This table holds calculated work function, mean nearest-neighbour distance and density of states near the Fermi level for 9 films with (110) faces that contain aluminium. The method is PBEsol, and the program is GPAW.

```
crystal          crystal structure                    film  work function (eV)  mean nearest-neighbour distance (Å)  DOS within 0.2 eV of the Fermi level (states/eV per atom)
YAl(110)                 CsCl type                  15.1 Å                 3.4                                3.075                                                      0.499
ScAl(110)                CsCl type                  11.8 Å                 3.8                                2.885                                                      0.593
ZnAl2HgPd2(110)                  –  8 Å, Hg at the surface                 4.2                                2.531                                                      0.456
Al3Rh(110)                  P4/mmm                   8.0 Å                 4.6                                2.606                                                      0.540
AlGa2Co4Sn(110)                  –  8 Å, Sn at the surface                 4.6                                2.431                                                      0.571
TiAlCoIr(110)                    –  8 Å, Ti at the surface                 4.7                                2.497                                                      0.788
AlPt(110)                CsCl type                   8.6 Å                 4.8                                2.580                                                      0.396
AlGaNiRu(110)                 P4mm                   4.2 Å                 4.8                                2.481                                                      0.851
AlNi2Cu(110)                  Pmm2                   6.2 Å                 4.9                                2.438                                                      0.760
```

The mean nearest-neighbour distance is largest for YAl(110), at 3.075 Å, and smallest for AlGa2Co4Sn(110), at 2.431 Å. Crystals with a larger work function mostly have a smaller mean nearest-neighbour distance. Against this tendency, the work function of AlPt(110) exceeds that of AlGa2Co4Sn(110) (4.8 eV against 4.6 eV), while its mean nearest-neighbour distance is larger: 2.580 Å against 2.431 Å.